**Crystals of two elements: calculated minimum optical phonon frequency and density**

Calculations with PET-MAD-S 1.6+D3(BJ), run in UPET, gave the minimum optical phonon frequency and density of 8 crystals of two elements, which are listed in the table.

```
crystal	structure	min. optical phonon at Γ (cm⁻¹)	density (g/cm³)
FeSi	P2_13	210.6	6.608
FeS2	Pnnm	201.3	5.006
MgC2	C2/m	165.8	2.221
OsSi	P2_13	111.1	13.738
GaS	R3m	73.9	3.959
SiSe2	Ibam	51.8	3.667
GaTe	C2/m	43.8	5.404
SbBr3	C2/m	-40.8	4.497
```

Of the crystals in the table, OsSi had the highest density, at 13.738 g/cm³, and MgC2 the lowest density, at 2.221 g/cm³. The values did not reveal any clear link between the minimum optical phonon frequency and the density. Among the crystals in the table, 3 contain silicon. Their mean density came to 8.004 g/cm³, while the remaining crystals averaged 4.217 g/cm³.

Where the table showed a negative phonon frequency, this represented an imaginary mode, and the structure in question was recorded as not stable in this form.